## Calculated mean nearest-neighbour distance, band gap and density for crystals that contain aluminium

The table lists the mean nearest-neighbour distance, band gap and density of 10 crystals that contain aluminium, calculated with HISS+SOC in the unnamed code. The mean atomic mass was not a result of the calculations. It followed directly from the formula.

```
crystal         structure  mean atomic mass (u)  mean nearest-neighbour distance (Å)  band gap (eV)  density (g/cm³)
TaAl3              I4/mmm                    65                                 2.70            0.0              7.0
ZrTaAlC            P6_3mc                    78                                 2.37            0.0              8.4
TiTaAlC            P6_3mc                    67                                 2.29            0.0              8.1
TaAlMoC            P6_3mc                    79                                 2.27            0.0              9.7
Al2InSb2P            P3m1                    74                                 2.58            0.4              4.4
Al5Ga2InSb4As4         P1                    73                                 2.52            0.8              4.5
Al5In3Sb4As4           Cm                    79                                 2.54            0.8              4.6
Al2Ga2GeSb2Te          C2                    80                                 2.53            1.4              4.8
Al4GeSb2Te          I-42m                    69                                 2.54            1.6              4.1
Al5As4P              Imm2                    47                                 2.42            2.3              3.5
```

Crystals with a larger band gap mostly had a lower density. One exception was Al2Ga2GeSb2Te: its band gap was larger than that of Al2InSb2P (1.4 eV against 0.4 eV), yet its density was higher (4.8 g/cm³ against 4.4 g/cm³). The mean band gap was 0.0 eV for the 4 crystals that contain tantalum, and 1.2 eV for the rest.

Some of these crystals exist only on paper, and calculations of this kind did not establish whether all of them can be made.